Results of a calculation of surface energy and mean nearest-neighbour distance for films that contain oxygen

Collected here are the surface energy and mean nearest-neighbour distance of 14 films that contain oxygen. None of the values is taken from experiment, since each was obtained in a PET-OMat-S calculation with UPET 0.3.1.

```json
[
  {"crystal": "HfO2(010)", "crystal structure": "P2_1/c", "film": "7.7 Å", "surface energy (J/m²)": 2.45, "mean nearest-neighbour distance (Å)": 2.0184},
  {"crystal": "Al2CO(11-20)", "crystal structure": "P-6m2", "film": "5.2 Å", "surface energy (J/m²)": 1.38, "mean nearest-neighbour distance (Å)": 1.9377},
  {"crystal": "HfZnO3(11-20)", "crystal structure": "R3c", "film": "5.3 Å", "surface energy (J/m²)": 1.19, "mean nearest-neighbour distance (Å)": 1.9604},
  {"crystal": "In2O3(0001)", "crystal structure": "R-3c", "film": "4.9 Å", "surface energy (J/m²)": 1.08, "mean nearest-neighbour distance (Å)": 2.0522},
  {"crystal": "NaCoO2(11-20)", "crystal structure": "P6_3/mmc", "film": "5.9 Å", "surface energy (J/m²)": 1.02, "mean nearest-neighbour distance (Å)": 1.9686},
  {"crystal": "AlGaO3(0001)", "crystal structure": "R-3", "film": "4.4 Å", "surface energy (J/m²)": 1.02, "mean nearest-neighbour distance (Å)": 1.8261},
  {"crystal": "SrSb2O6(11-20)", "crystal structure": "P-31m", "film": "5.4 Å", "surface energy (J/m²)": 0.97, "mean nearest-neighbour distance (Å)": 1.9932},
  {"crystal": "ZrGeO4(001)", "crystal structure": "I4_1/a", "film": "8.0 Å", "surface energy (J/m²)": 0.84, "mean nearest-neighbour distance (Å)": 1.8507},
  {"crystal": "Sr2CuO3(100)", "crystal structure": "Immm", "film": "3.6 Å", "surface energy (J/m²)": 0.81, "mean nearest-neighbour distance (Å)": 2.0835},
  {"crystal": "HfGeO4(100)", "crystal structure": "Cmmm", "film": "13.1 Å", "surface energy (J/m²)": 0.80, "mean nearest-neighbour distance (Å)": 1.9223},
  {"crystal": "HfTiO4(100)", "crystal structure": "I-4m2", "film": "7.8 Å", "surface energy (J/m²)": 0.67, "mean nearest-neighbour distance (Å)": 1.9119},
  {"crystal": "TaVO4(010)", "crystal structure": "Cmmm", "film": "10.1 Å", "surface energy (J/m²)": 0.57, "mean nearest-neighbour distance (Å)": 1.9976},
  {"crystal": "MnSeO3(100)", "crystal structure": "Pnma", "film": "9.0 Å", "surface energy (J/m²)": 0.49, "mean nearest-neighbour distance (Å)": 1.8293},
  {"crystal": "Bi2SeO2(101)", "crystal structure": "I4/mmm", "film": "3.7 Å", "surface energy (J/m²)": 0.29, "mean nearest-neighbour distance (Å)": 2.3004}
]
```

Across this table, the surface energy and the mean nearest-neighbour distance show no clear relation to each other. The calculated mean nearest-neighbour distance reaches its largest value for Bi2SeO2(101), namely 2.3004 Å, and its smallest for AlGaO3(0001), namely 1.8261 Å.